Worked example: elastic constant C44 and mean nearest-neighbour distance of crystals with the bcc structure

Using UPET 0.3.1 with PET-OMat-S, elastic constant C44 and mean nearest-neighbour distance were computed for 10 crystals with the bcc structure, and these values make up the table below.

```
crystal  C44 (GPa)  mean nearest-neighbour distance (Å)
Rb            1.05                               4.8939
V             1.16                               2.5939
Bi           15.74                               3.4836
Sb           18.63                               3.2843
Mg           31.01                               3.0870
Au           44.52                               2.8597
Mo           93.22                               2.7373
Mn          109.88                               2.4493
W           137.67                               2.7590
Ni          156.59                               2.4141
```

Reading down the column, Ni has the highest elastic constant C44, 156.59 GPa, and Rb the lowest, 1.05 GPa. Elastic constant C44 and mean nearest-neighbour distance tend to move in opposite directions here, a higher elastic constant C44 mostly coming with a smaller mean nearest-neighbour distance. Mg runs against this trend. Its elastic constant C44 is higher than that of V (31.01 GPa against 1.16 GPa), yet its mean nearest-neighbour distance is larger (3.0870 Å against 2.5939 Å).